Below are 10 crystals that contain palladium with their formation energy and volume per atom. All values are calculated: r2SCAN, run in GPAW 26.7.0.

```
crystal	structure	formation energy (eV/atom)	volume per atom (Å³)
CaHfPd4P4	C2/m	-0.777	16.9
Pd5Pt3W4	C2	-0.168	15.0
Ti2Pd3	Cmcm	-0.630	15.5
CoNi2PdSi2Ge2	Pmm2	-0.233	12.8
TlAuPd2	P4_2/mmc	-0.175	17.5
PdPt3Ge4	Pm	-0.480	16.4
AuPd	R-3m	-0.068	16.4
Pd2SiSn	Pmn2_1	-0.484	17.1
Au2PdPt	P-6m2	0.005	16.5
ZnCu2Pd	Heusler	-0.175	13.0
```

The volume per atom does not track the formation energy here, as far as I can see. The formation energy is highest for Au2PdPt, with 0.005 eV/atom, and lowest for CaHfPd4P4, with -0.777 eV/atom. Mean formation energy: -0.079 eV/atom for the 3 crystals that contain gold, -0.421 eV/atom for the rest.